**Poisson's ratio, mean nearest-neighbour distance and Debye temperature across crystals of space group R-3m, as calculated**

The Poisson's ratio, mean nearest-neighbour distance and Debye temperature shown for these 15 crystals of space group R-3m are calculated values, obtained with PET-OMAD-S in UPET.

| crystal | Poisson's ratio | mean nearest-neighbour distance (Å) | elastic Debye temperature (K) |
|---|---|---|---|
| SiC | 0.188 | 1.7440 | 1051.2 |
| V2MoB6 | 0.212 | 1.9146 | 914.8 |
| Ge2B13 | 0.237 | 1.7986 | 799.1 |
| Sc2AlIn2N5 | 0.258 | 2.2154 | 630.9 |
| Nb3Ru2N5 | 0.311 | 2.1288 | 561.5 |
| TaWB2 | 0.266 | 2.2373 | 471.5 |
| GaInO2 | 0.255 | 2.0688 | 467.9 |
| Ge3SnSe2S6 | 0.233 | 2.4551 | 314.1 |
| Zn4C3 | 0.419 | 2.0180 | 287.1 |
| AuPd4 | 0.406 | 2.7419 | 224.3 |
| HfCu | 0.373 | 2.7640 | 206.6 |
| GaHgSe2 | 0.344 | 2.7150 | 200.4 |
| Pb8TeSeS6 | 0.288 | 2.9782 | 197.9 |
| SnPbSe2 | 0.293 | 2.9978 | 191.9 |
| In3Au2Sn | 0.413 | 2.8316 | 130.8 |

The largest mean nearest-neighbour distance in the table belongs to SnPbSe2, at 2.9978 Å, and the smallest mean nearest-neighbour distance to SiC, at 1.7440 Å. Crystals with a higher Debye temperature tend to have a smaller mean nearest-neighbour distance. The rule does not hold for every pair. Sc2AlIn2N5 has a higher Debye temperature than Zn4C3 (630.9 K against 287.1 K), yet a larger mean nearest-neighbour distance (2.2154 Å against 2.0180 Å).